Films that contain indium: surface energy, band gap and mean nearest-neighbour distance

We collect here the surface energy, band gap and mean nearest-neighbour distance of 13 films that contain indium. r2SCAN calculations in the unnamed code provide every value.

| crystal | crystal structure | film | surface energy (J/m²) | band gap (eV) | mean nearest-neighbour distance (Å) |
|---|---|---|---|---|---|
| Sc3In2N5(100) | C2/m | 9.2 Å | 2.61 | 0.00 | 2.1510 |
| Sc3GaIn2N6(010) | C2/m | 9.6 Å | 2.11 | 0.95 | 2.1144 |
| In3Ru(100) | P4_2/mnm | 10.5 Å | 1.53 | 0.00 | 2.6699 |
| In2MoO6(001) | P4_2/mnm | 19.3 Å | 1.37 | 1.53 | 1.9617 |
| YSc2In2N5(010) | Imm2 | 4.6 Å | 1.03 | 1.36 | 2.2428 |
| La2GaIn(110) | P4/mmm | 8.0 Å | 0.89 | 0.00 | 3.2480 |
| InAu3Sb2(100) | I4/mmm | 7.9 Å | 0.69 | 0.00 | 2.7613 |
| Ca2InN(001) | Cmcm | 5.0 Å | 0.64 | 0.00 | 2.4534 |
| Mg3ZnIn2(010) | P-62m | 14.9 Å | 0.61 | 0.00 | 2.9594 |
| In2S3(11-20) | R-3c | 13.1 Å | 0.58 | 0.84 | 2.5343 |
| GaIn4Bi3As2(100) | I-4m2 | 6.9 Å | 0.40 | 0.00 | 2.7336 |
| Ga3InSb2As2(11-20) | P3m1 | 8.6 Å | 0.37 | 1.29 | 2.5180 |
| InSnBi(100) | I4mm | 5.4 Å | 0.24 | 0.00 | 3.1574 |

As a rule, the crystals with the larger band gap show the smaller mean nearest-neighbour distance. One exception involves In2S3(11-20) and Sc3In2N5(100). Although In2S3(11-20) has the larger band gap, with 0.84 eV against 0.00 eV, its mean nearest-neighbour distance of 2.5343 Å is larger than that of Sc3In2N5(100), 2.1510 Å. La2GaIn(110) has the largest mean nearest-neighbour distance in the table, 3.2480 Å, and In2MoO6(001) the smallest, 1.9617 Å.